Calculated formation energy, mean nearest-neighbour distance and density for 10 crystals that contain gold. Method: LDA. Code: VASP 6.6.1. Mean atomic mass is not a calculated result. It follows from the formula.

| crystal | mean atomic mass (u) | formation energy (eV/atom) | mean nearest-neighbour distance (Å) | density (g/cm³) |
|---|---|---|---|---|
| YInAgAu3 (R3m) | 150.4 | -0.451 | 2.8591 | 13.1 |
| Al2Au2PdSb (P-4m2) | 112.7 | -0.169 | 2.6644 | 9.6 |
| Ni2AuBi (F-43m) | 130.8 | 0.327 | 2.7327 | 13.8 |
| LaGa3Au (I-4m2) | 109.0 | -0.680 | 2.6502 | 9.4 |
| LiLa4AuO8 (Cmmm) | 63.4 | -2.985 | 2.0848 | 8.0 |
| ScZnAu6 (P4/mmm) | 161.5 | -0.333 | 2.8490 | 16.2 |
| AlAuSeS (P3m1) | 83.7 | -0.421 | 2.3256 | 6.2 |
| CuAgAuSn (F-43m) | 121.8 | 0.037 | 2.7828 | 12.2 |
| Au3Sn (P-6m2) | 177.4 | 0.086 | 2.8815 | 16.0 |
| AgAuHgSiS4 (I-4) | 82.7 | -0.336 | 2.2720 | 6.5 |

The density of ScZnAu6 is the highest here, 16.2 g/cm³. That of AlAuSeS is the lowest, 6.2 g/cm³. Crystals with a higher mean atomic mass mostly have a higher density too. Not without exceptions. AlAuSeS and LiLa4AuO8 go against this. Mean atomic mass: 83.7 u for AlAuSeS, 63.4 u for LiLa4AuO8. Density: 6.2 g/cm³ for AlAuSeS, 8.0 g/cm³ for LiLa4AuO8. So AlAuSeS has the higher mean atomic mass but the lower density. The atoms of AlAuSeS are heavier than those of LiLa4AuO8, yet AlAuSeS is less dense. They take up more room: 22.5 Å³ per atom against 13.2 Å³. Density is mean atomic mass over volume per atom, so this explains it. Measured volumes are usually slightly larger than those from LDA. The LDA densities are therefore slightly too high.